The values below are calculated with LDA in GPAW and cover the density, minimum direct gap and mean nearest-neighbour distance of 7 crystals that contain lead. The mean atomic mass is fixed by the formula and needs no calculation.

```
crystal	structure	mean atomic mass (u)	density (g/cm³)	minimum direct gap (eV)	mean nearest-neighbour distance (Å)
HfTiPb2O6	Fm-3m	73.7	9.693	2.431	2.12
PbO	P4/nmm	111.6	9.842	2.207	2.29
RbPbI2Br	Pmmm	125.3	5.124	1.924	3.20
ZrTiPb2O6	P4/mmm	64.9	8.445	1.575	2.12
MgPbTeSe	R3m	109.5	6.979	0.837	2.88
MgPbSeS	P-6m2	85.6	6.388	0.810	2.77
CdPbTe2	P3m1	143.7	6.338	1.290	2.83
```

Crystals with a larger mean nearest-neighbour distance tend to have a lower density, although the trend is not strict. Compared with ZrTiPb2O6, PbO has a larger mean nearest-neighbour distance (2.29 Å against 2.12 Å) but a higher density (9.842 g/cm³ against 8.445 g/cm³), contrary to the trend.

The results do not reveal which of these crystals can be produced. Several of them remain purely theoretical.